# Computed Debye temperature and lattice parameter c across crystals of space group P6_3/mcm that contain tin

The table lists the Debye temperature and lattice parameter c of 6 crystals of space group P6_3/mcm that contain tin, calculated with PET-OMat-S in UPET 0.3.1.

| crystal | elastic Debye temperature (K) | c (Å) |
|---|---|---|
| Lu5Sn3 | 246.88 | 6.3686 |
| La5Sn3 | 192.12 | 6.9219 |
| Th5Sn3 | 187.07 | 6.4831 |
| Zr5AuSn3 | 309.64 | 5.9529 |
| Zr5Sn3 | 299.15 | 5.7883 |
| Mn5Sn3 | 254.57 | 5.2170 |

La5Sn3 has the largest lattice parameter c (6.9219 Å), while Mn5Sn3 has the smallest lattice parameter c (5.2170 Å). The lattice parameter c and the Debye temperature broadly run in opposite directions: crystals with a larger lattice parameter c generally have a lower Debye temperature. Compare Zr5AuSn3 with Mn5Sn3: the lattice parameter c is 5.9529 Å against 5.2170 Å, so larger for Zr5AuSn3, while the Debye temperature of Zr5AuSn3 is higher, 309.64 K against 254.57 K.